Listed here are 6 point defects in crystals that contain tantalum, each with its maximum atomic spin moment and gap between filled and empty levels as calculated in GPAW 26.7.0 at the PBE0@PBE level. These calculations start from structures that had already been relaxed with PBE.

| crystal | crystal structure | defect | max. spin moment of an atom (μB) | gap between filled and empty levels (eV) |
|---|---|---|---|---|
| YTaO4 | P2_1 | Y vacancy, cell of 23 atoms | 0.2 | 2.162 |
| KTaO3 | P4/mmm | N-doped, −1% biaxial strain in the (001) plane, cell of 30 atoms | 0.2 | 2.455 |
| Ta2O5 | Cmmm | 5% N | 0.2 | 2.867 |
| LaTaO4 | Cmc2_1 | P-doped, cell of 24 atoms | 0.3 | 2.212 |
| Y2TaNbO8 | C2 | Hf-doped, cell of 24 atoms | 0.6 | 2.083 |
| K2TaNbO6 | Fm-3m | Ru-doped, cell of 40 atoms | 1.8 | 2.684 |

In this table the maximum atomic spin moment and the gap between filled and empty levels show no clear relation to each other.